**Distance to the site's neighbours and change in volume per atom of point defects in crystals that contain bismuth, computed values**

The table below lists the distance to the site's neighbours and change in volume per atom of 8 point defects in crystals that contain bismuth, all calculated with PBE+D4 in CP2K 2026.2.

| crystal | crystal structure | defect | mean distance to neighbours (Å) | change in volume (%) |
|---|---|---|---|---|
| Ba2Ag2BiP | P-6m2 | 25% Cs | 4.01 | 5.881 |
| Bi3TeSe2 | P-3m1 | 25% P | 2.78 | -3.107 |
| Bi4Se3 | R-3m | Te-doped, +0.8% biaxial strain in the (0001) plane, cell of 28 atoms | 3.18 | 0.816 |
| BiSb3Te6 | R3m | 16.7% P | 2.74 | -7.632 |
| Bi2Te3 | R-3m | Cl-doped, cell of 35 atoms | 3.03 | -0.129 |
| BiSbTe3 | R-3m | 5.56% P | 2.67 | -2.054 |
| BiTe | P-3m1 | 16.7% Se | 3.10 | -2.296 |
| Bi4Te3 | R-3m | 8.33% P | 3.02 | -2.428 |

The change in volume per atom ranges from -7.632 % for BiSb3Te6 with 16.7% P up to 5.881 % for Ba2Ag2BiP with 25% Cs. In general, a larger distance to the site's neighbours goes along with a larger change in volume per atom in this set. This is not without exceptions. Bi3TeSe2 with 25% P, whose distance to the site's neighbours of 2.78 Å is larger than that of BiSbTe3 with 5.56% P (2.67 Å), has a change in volume per atom of -3.107 %, which is smaller than the -2.054 % of BiSbTe3 with 5.56% P.